### Fermi velocity and volume per atom of crystals of space group P3m1

For 8 crystals of space group P3m1, the Fermi velocity and volume per atom given below were calculated with rev-vdW-DF2, using CP2K.

```
crystal  mean Fermi velocity (×10⁵ m/s)  volume per atom (Å³)
TaAsF                              7.07                  16.5
AlBCS                              6.48                  12.1
AuBiTe2                            4.22                  37.4
NbBiCl                             4.11                  24.1
HfWCN                              4.11                  10.9
B2SbN                              4.02                  12.4
TaPF                               3.72                  16.7
NbBrN                              2.03                  17.9
```

The volume per atom ranges from 10.9 Å³ for HfWCN to 37.4 Å³ for AuBiTe2. For these crystals, the Fermi velocity and the volume per atom appear unrelated. The mean volume per atom is 13.7 Å³ for the 3 crystals that contain nitrogen and 21.4 Å³ for the rest.